This table collects calculated change in volume per atom and distance to the site's neighbours for 13 point defects in crystals that contain selenium, obtained with PET-OMat-S+D3(BJ) in UPET.

| crystal | crystal structure | defect | change in volume (%) | mean distance to neighbours (Å) |
|---|---|---|---|---|
| W3MoSe4S4 | P-6m2 | 8.33% P | −0.5 | 2.44 |
| Ga2In2Se3S | P3m1 | Ge-doped, cell of 32 atoms | 0.2 | 2.51 |
| GaIn3Se4 | P3m1 | Al-doped, cell of 32 atoms | −0.1 | 2.53 |
| Ga2TeSe | P3m1 | Ge-doped, cell of 32 atoms | 0.0 | 2.62 |
| Zr2Sn2SeS7 | P3m1 | 16.7% Sb | −0.1 | 2.63 |
| Se | P3_221 | 11.1% Sb | −1.9 | 2.69 |
| MoSe2 | P6_3/mmc | Sb-doped, cell of 24 atoms | 3.4 | 2.72 |
| In2SeS | R3m | Cl-doped, cell of 32 atoms | 1.1 | 2.72 |
| Mo2Se3S | P3m1 | Sb-doped, cell of 24 atoms | 1.1 | 2.75 |
| Al2SeS | P-6m2 | I-doped, cell of 72 atoms | 1.3 | 2.75 |
| Cd5Se2S3 | Cm | 25% Bi | 2.7 | 2.83 |
| GaIn3TeSe3 | P3m1 | I-doped, cell of 32 atoms | 2.3 | 2.88 |
| InSe | P-6m2 | 25% Bi | 3.5 | 3.00 |

- As a tendency, the distance to the site's neighbours grows with the change in volume per atom across these crystals.
- Ge-doped Ga2In2Se3S has a larger change in volume per atom than Se with 11.1% Sb (0.2 % against −1.9 %), yet its distance to the site's neighbours is smaller: 2.51 Å against 2.69 Å.
- The change in volume per atom ranges from −1.9 % for Se with 11.1% Sb to 3.5 % for InSe with 25% Bi.